# Crystals that contain tellurium compared by density, formation energy, mean nearest-neighbour distance and density of states near the Fermi level

The table lists the density, formation energy, mean nearest-neighbour distance and density of states near the Fermi level of 9 crystals that contain tellurium, calculated with rVV10 in the unnamed code. Calculations of this sort leave open whether all these crystals can be made. Some have so far existed only on paper.

| crystal | density (g/cm³) | formation energy (eV/atom) | mean nearest-neighbour distance (Å) | DOS within 0.2 eV of the Fermi level (states/eV per atom) |
|---|---|---|---|---|
| GeTe (zinc blende) | 4.28 | 0.1544 | 2.932 | 0.219 |
| Ga2GeTe2Se2 (R-3m) | 5.76 | -0.0929 | 2.737 | 0.501 |
| Cu2Ge2TeSe2S (Pm) | 5.81 | -0.1295 | 2.547 | 0.465 |
| Zr2TiTe6 (C2/m) | 6.07 | -0.7673 | 2.871 | 0.370 |
| VCr2Te4Se2 (C2/m) | 6.12 | -0.2788 | 2.602 | 0.522 |
| Hf2TeS3 (P3m1) | 6.57 | -1.2522 | 2.644 | 0.402 |
| TiTaTe2Se2 (P-6m2) | 6.95 | -0.5994 | 2.725 | 0.750 |
| ZrTaTe4 (P2/m) | 7.33 | -0.5258 | 2.864 | 0.568 |
| NbReTeSe3 (P3m1) | 7.61 | -0.3004 | 2.630 | 0.884 |

The density ranges from 4.28 g/cm³ for GeTe to 7.61 g/cm³ for NbReTeSe3. There is a general tendency for the density of states near the Fermi level to increase with the density. Zr2TiTe6 and Ga2GeTe2Se2 go against this: Zr2TiTe6 has the higher density (6.07 g/cm³ against 5.76 g/cm³), yet its density of states near the Fermi level is lower (0.370 states/eV per atom against 0.501 states/eV per atom). The mean density is 5.28 g/cm³ over the 3 crystals that contain germanium and 6.78 g/cm³ over the remainder.